The rows hold 11 crystals that contain magnesium. Their band gap and formation energy are calculated values, obtained with PBEsol in SIESTA. Mean atomic mass comes from the formula alone, not from the calculations.

\begin{tabular}{lrrrr}
\hline
crystal & structure & band gap (eV) & mean atomic mass (u) & formation energy (eV/atom) \\
\hline
Mg2Cu & P6\_222 & 0.00 & 37 & -0.084 \\
MgHgSe10 & C2/m & 0.00 & 85 & -0.103 \\
MgSiAs2 & I-42d & 1.24 & 51 & -0.292 \\
Mg4Cr4P4BrCl3 & Imm2 & 0.00 & 38 & -0.373 \\
Mg2SiSnN4 & Aem2 & 1.56 & 31 & -0.915 \\
Mg2Cd3SeS4 & R3m & 1.68 & 59 & -0.938 \\
MgIn2GeO6 & P4/mmm & 0.00 & 42 & -1.308 \\
MgIn2O4 & spinel & 1.77 & 45 & -2.048 \\
MgSnO3 & Cm & 1.47 & 38 & -2.147 \\
Mg3CdO4 & P-43m & 2.02 & 31 & -2.267 \\
ScAlMgO4 & Imma & 4.10 & 23 & -3.307 \\
\hline
\end{tabular}

Mg2Cu has the highest formation energy in the table, -0.084 eV/atom. ScAlMgO4 has the lowest formation energy, -3.307 eV/atom. Where the formation energy is higher, the band gap is mostly smaller. One exception is MgSiAs2. Its formation energy is higher than that of MgIn2GeO6, -0.292 eV/atom against -1.308 eV/atom. Yet its band gap is larger, 1.24 eV against 0.00 eV.

With PBEsol, expect band gaps that are usually too small compared with measurement.